Computed band gap, electron affinity and ionisation energy across films that contain germanium

Below are the calculated band gap, electron affinity and ionisation energy of 15 films that contain germanium. All values were obtained with PBE0@PBE in GPAW 26.7.0. All structures were relaxed with PBE before these calculations.

```
crystal,crystal structure,film,band gap (eV),electron affinity (eV),ionisation energy (eV)
GeO2(0001),P3_221,7.7 Å,5.10,4.926,10.0
GeSnO4(010),P2_1/c,4.7 Å,4.22,5.713,9.9
SiGeO4(010),Cmmm,12.4 Å,4.82,4.763,9.6
HfGeO4(001),I4_1/a,10.6 Å,6.14,3.080,9.2
ZrGeO4(001),I4_1/a,8.0 Å,6.27,2.934,9.2
Ge3SeO5(001),–,"11 Å, Se at the surface",3.12,4.361,7.5
Ge2SnN4(010),P2_1/m,6.4 Å,2.24,4.937,7.2
Si2GeN4(010),P2_1/m,4.5 Å,2.52,4.642,7.2
CsGeBr3(11-20),R3m,4.0 Å,4.53,2.138,6.7
Si3Ge(11-20),P3m1,"3.9 Å, H-capped",4.31,2.042,6.4
Ge15Sb2N18(0001),–,"8 Å, Sb at the surface",1.91,4.112,6.0
SiGe(110),zinc blende,"4.0 Å, H-capped",3.61,2.207,5.8
Ge5Te3SeS(010),Cm,4.1 Å,2.07,3.425,5.5
GeTe(11-20),R3m,8.5 Å,1.69,3.654,5.3
CdGe2Te3(11-20),–,"13 Å, Cd at the surface",1.49,3.813,5.3
```

In most cases, a larger band gap goes with a higher ionisation energy. CsGeBr3(11-20) and Ge3SeO5(001) run against this tendency: CsGeBr3(11-20) has the larger band gap (4.53 eV against 3.12 eV), yet its ionisation energy is lower (6.7 eV against 7.5 eV). The 6 crystals that contain oxygen have a mean ionisation energy of 9.2 eV, the others one of 6.2 eV.